**Birefringence and maximum zone-centre phonon frequency without LO shift for crystals that contain beryllium**

The birefringence and maximum zone-centre phonon frequency without LO shift of 8 crystals that contain beryllium were calculated with LDA in Quantum ESPRESSO and are listed below.

| crystal | birefringence, extraordinary less ordinary index | max. phonon at Γ, no LO shift (cm⁻¹) |
|---|---|---|
| MgBe2N2 (P-3m1) | 0.07 | 810 |
| Be3CdSe3S (R3m) | −0.01 | 544 |
| BeTe (zinc blende) | 0.00 | 488 |
| BeO (rock salt) | 0.00 | 137 |
| BeO (P4_2/mnm) | −0.01 | 997 |
| BeSe (NiAs type) | 0.19 | 518 |
| BeSe (zinc blende) | 0.00 | 523 |
| Be2TeSe (I-42d) | 0.01 | 585 |

Sorting by birefringence gives no clear order in the maximum zone-centre phonon frequency without LO shift. The highest maximum zone-centre phonon frequency without LO shift belongs to BeO (P4_2/mnm), at 997 cm⁻¹. The lowest belongs to BeO (rock salt), at 137 cm⁻¹.